### Calculated distance to the site's neighbours and change in volume per atom of sulfur-doped crystals that contain carbon

Below are 12 sulfur-doped crystals that contain carbon. Their distance to the site's neighbours and change in volume per atom were calculated using GFN1-xTB as implemented in tblite.

| crystal | crystal structure | defect | mean distance to neighbours (Å) | change in volume (%) |
|---|---|---|---|---|
| Ti6C5N | C2/m | S-doped, cell of 36 atoms | 2.3273 | 2.96 |
| Ti8CN3 | P-4m2 | S-doped, cell of 24 atoms | 2.3195 | 4.55 |
| Ti4CN3 | P4/mmm | S-doped, cell of 32 atoms | 2.3185 | 3.90 |
| Ti8C5 | R-3m | S-doped, cell of 26 atoms | 2.3173 | 3.25 |
| Ti2CN | Pmmn | S-doped, cell of 32 atoms | 2.3154 | 3.92 |
| Ti3CN2 | P-3m1 | S-doped, cell of 24 atoms | 2.3141 | 5.37 |
| Ti4C3N | R-3m | S-doped, cell of 32 atoms | 2.3123 | 3.87 |
| TiC | rock salt | S-doped, cell of 54 atoms | 2.3099 | 1.82 |
| Ti4VCrC4 | C2/m | S-doped, cell of 30 atoms | 2.2461 | 2.79 |
| VC | rock salt | S-doped, cell of 32 atoms | 2.1958 | 2.15 |
| Si6GeC5 | Cm | S-doped, cell of 36 atoms | 2.1750 | 4.06 |
| C | R-3m | S-doped, cell of 52 atoms | 1.7426 | 6.73 |

Knowing the distance to the site's neighbours of a crystal here says little about its change in volume per atom.